Shear modulus, elastic constant C11 and density, calculated for crystals that contain lithium

This brief covers 8 crystals that contain lithium. Their shear modulus, elastic constant C11 and density were calculated with MACE-MPA-0, run in MACE 0.3.16.

```
crystal      structure  shear modulus (GPa)  C11 (GPa)  density (g/cm³)
LiMg         CsCl type                15.20      32.36              1.3
Li6I3N           P-3m1                17.16      46.83              3.6
Li6NCl3          P-3m1                23.18      76.62              1.9
Li6BiAs         P4/mmm                25.25      77.73              4.1
LiCdPO4            I-4                22.01      85.75              3.7
Li4ZnIn2Co         R3m                30.21      98.01              4.9
Ba2Li2Mg2O5      P-3m1                32.36     109.26              4.7
LiCuIr2O6           R3                53.87     287.77              8.9
```

The highest density belongs to LiCuIr2O6 and the lowest density to LiMg. As a tendency, a higher density goes with a higher elastic constant C11. For Li6I3N and Li6NCl3 the order is different: Li6I3N has the higher density (3.6 g/cm³ versus 1.9 g/cm³), while its elastic constant C11 (46.83 GPa) is lower than that of Li6NCl3 (76.62 GPa). Of the entries, 3 contain oxygen. Their mean density is 5.8 g/cm³, compared with 3.2 g/cm³ for the others.